## The band gap on the k-point mesh and maximum atomic spin moment of crystals of four elements

VASP was used with r2SCAN to calculate the band gap on the k-point mesh and maximum atomic spin moment of 19 crystals of four elements. The table gives the results. The structures used here come from an earlier relaxation with PBE+U. A gap below 0.1 eV counts as zero.

```json
[
  {"crystal": "Ti2NiP2O10 (P2_1/c)", "gap on the k-point mesh (eV)": 2.79, "max. spin moment of an atom (μB)": 1.70},
  {"crystal": "Cs2NiCuF6 (P4/mmm)", "gap on the k-point mesh (eV)": 0.00, "max. spin moment of an atom (μB)": 1.78},
  {"crystal": "RbVZnF6 (Imma)", "gap on the k-point mesh (eV)": 0.87, "max. spin moment of an atom (μB)": 1.86},
  {"crystal": "Ba2TiCrO6 (P3m1)", "gap on the k-point mesh (eV)": 0.00, "max. spin moment of an atom (μB)": 2.42},
  {"crystal": "Ba2CoSeO6 (I4/mmm)", "gap on the k-point mesh (eV)": 0.00, "max. spin moment of an atom (μB)": 2.59},
  {"crystal": "LiYMnO4 (Pnma)", "gap on the k-point mesh (eV)": 0.78, "max. spin moment of an atom (μB)": 2.67},
  {"crystal": "TiCoBi2O6 (C2/c)", "gap on the k-point mesh (eV)": 1.48, "max. spin moment of an atom (μB)": 2.67},
  {"crystal": "BaCoCuF7 (C2)", "gap on the k-point mesh (eV)": 0.60, "max. spin moment of an atom (μB)": 3.20},
  {"crystal": "Ba4La2Fe6O13 (Fmmm)", "gap on the k-point mesh (eV)": 0.64, "max. spin moment of an atom (μB)": 3.46},
  {"crystal": "FeCuPO4 (Pnma)", "gap on the k-point mesh (eV)": 0.95, "max. spin moment of an atom (μB)": 3.64},
  {"crystal": "Mn2Ga2Bi2O9 (Pbam)", "gap on the k-point mesh (eV)": 0.92, "max. spin moment of an atom (μB)": 3.70},
  {"crystal": "CsK2MnF6 (I4/mmm)", "gap on the k-point mesh (eV)": 0.86, "max. spin moment of an atom (μB)": 3.74},
  {"crystal": "CaMnAgF6 (C2/c)", "gap on the k-point mesh (eV)": 0.85, "max. spin moment of an atom (μB)": 3.76},
  {"crystal": "LiMn3Co4O12 (Im-3)", "gap on the k-point mesh (eV)": 0.00, "max. spin moment of an atom (μB)": 3.77},
  {"crystal": "K2Tl3FeO4 (Ibam)", "gap on the k-point mesh (eV)": 0.64, "max. spin moment of an atom (μB)": 3.88},
  {"crystal": "VMn6SbO12 (C2/m)", "gap on the k-point mesh (eV)": 0.00, "max. spin moment of an atom (μB)": 3.92},
  {"crystal": "Mn2Ag2Ge2O7 (Ama2)", "gap on the k-point mesh (eV)": 0.82, "max. spin moment of an atom (μB)": 4.47},
  {"crystal": "Li2Ta2MnO7 (Cmcm)", "gap on the k-point mesh (eV)": 2.52, "max. spin moment of an atom (μB)": 4.56},
  {"crystal": "BaCa3Mn4F16 (Cm)", "gap on the k-point mesh (eV)": 2.81, "max. spin moment of an atom (μB)": 4.61}
]
```

The band gap on the k-point mesh and the maximum atomic spin moment are not clearly related here. RbVZnF6 and CsK2MnF6 have nearly the same band gap on the k-point mesh, 0.87 eV and 0.86 eV. Their maximum atomic spin moment differs clearly, 1.86 μB against 3.74 μB.